## Calculated density of states near the Fermi level and Fermi velocity of crystals of space group R-3m

This table gives the density of states near the Fermi level and Fermi velocity of 10 crystals of space group R-3m as calculated with LDA in FLEUR MaX-R8.1. Structural relaxation was not part of these runs. It had been done before, with PBEsol. The mean atomic mass in the table is not a calculated result but follows directly from the formula.

\begin{tabular}{lrrr}
\hline
crystal & DOS within 0.2 eV of the Fermi level (states/eV per atom) & mean atomic mass (u) & mean Fermi velocity (×10⁵ m/s) \\
\hline
FeNi3 & 1.367 & 57.98 & 2.523 \\
NbRu & 1.241 & 96.99 & 4.356 \\
CoNi & 1.098 & 58.81 & 3.372 \\
TiCo & 1.015 & 53.40 & 3.788 \\
FePt & 0.817 & 125.46 & 4.285 \\
Hg2TeS & 0.540 & 140.21 & 6.057 \\
Al2SbP & 0.370 & 51.67 & 8.696 \\
Ca2N & 0.305 & 31.39 & 4.525 \\
Zn2PI & 0.264 & 72.16 & 5.642 \\
In2CO & 0.195 & 64.41 & 5.034 \\
\hline
\end{tabular}

In most pairs of crystals, the one with the higher density of states near the Fermi level has the lower Fermi velocity. The density of states near the Fermi level of Al2SbP is higher than that of In2CO, 0.370 states/eV per atom compared with 0.195 states/eV per atom, and still its Fermi velocity is higher: 8.696 ×10⁵ m/s for Al2SbP, 5.034 ×10⁵ m/s for In2CO. No crystal here exceeds Al2SbP in Fermi velocity, which reaches 8.696 ×10⁵ m/s, and none falls below FeNi3, which comes to 2.523 ×10⁵ m/s.